This table covers 11 crystals that contain titanium. Their bulk modulus, Poisson's ratio and formation energy come from PET-MAD-S 1.6 calculations run in UPET.

```
crystal            bulk modulus (GPa)  Poisson's ratio  formation energy (eV/atom)
Ti3AlSi (Pm-3m)                108.23           0.3293                      0.0779
Hf4TiN5 (I4/mmm)               230.27           0.2601                     −1.9165
ZrTi2Ta2N5 (R3m)               239.45           0.2848                     −1.5811
HfTiN2 (C2/m)                  229.94           0.2450                     −1.9455
HfTi2CN2 (Imm2)                244.36           0.2303                     −1.7026
TiNbAl5W (P4/mmm)              127.69           0.3234                     −0.2501
TiTaRe2 (P2/m)                 195.93           0.3166                     −0.3144
TiW3Ge8 (Pm)                   152.44           0.2258                     −0.0367
TiZn (CsCl type)               113.63           0.3810                     −0.2301
TiV2Si6 (C222)                 160.65           0.1523                     −0.4709
ZrTiSiGe (Pm)                  125.65           0.2367                     −0.7890
```

Ti3AlSi has the highest formation energy, 0.0779 eV/atom, while HfTiN2 has the lowest, −1.9455 eV/atom. In most pairs, the crystal with the higher bulk modulus has the lower formation energy. Compare ZrTi2Ta2N5 with HfTiN2: the bulk modulus is 239.45 GPa against 229.94 GPa, while the formation energy is −1.5811 eV/atom against −1.9455 eV/atom, so ZrTi2Ta2N5 has the higher formation energy despite the higher bulk modulus. Averaged over the 4 crystals that contain nitrogen, the formation energy is −1.7864 eV/atom, against −0.2876 eV/atom for the rest.